Each row of the table belongs to one of 14 crystals that contain niobium and gives volume per atom and minimum direct gap, calculated with revPBE in SIESTA 5.4.2.

```
crystal    structure  volume per atom (Å³)  minimum direct gap (eV)
Nb2O5           C2/m                 14.59                      2.7
Li2NbBiO6         R3                 11.98                      1.1
YNbO4           P2/c                 12.73                      3.6
TaNbN2          Imm2                 11.05                      0.6
Li2NbVO6          R3                 10.74                      2.7
TaNbO5          I4mm                 19.37                      1.2
KNbO3           Amm2                 13.77                      3.1
Li2NbSbO6         R3                 11.18                      2.6
LiNbO3           R-3                 11.86                      3.9
NbAlO4         P-4m2                 10.24                      2.1
ScNbO4         P-4m2                 11.07                      2.0
NbTl3Se4       I-43m                 34.14                      2.2
Nb3N5           Cmcm                 13.18                      1.0
LiNbO3          R-3c                 11.15                      2.5
```

In this table the volume per atom and the minimum direct gap show no clear relation. The 11 crystals that contain oxygen have a mean volume per atom of 12.61 Å³, the others one of 19.46 Å³. NbTl3Se4 shows the largest volume per atom here (34.14 Å³), NbAlO4 the smallest (10.24 Å³).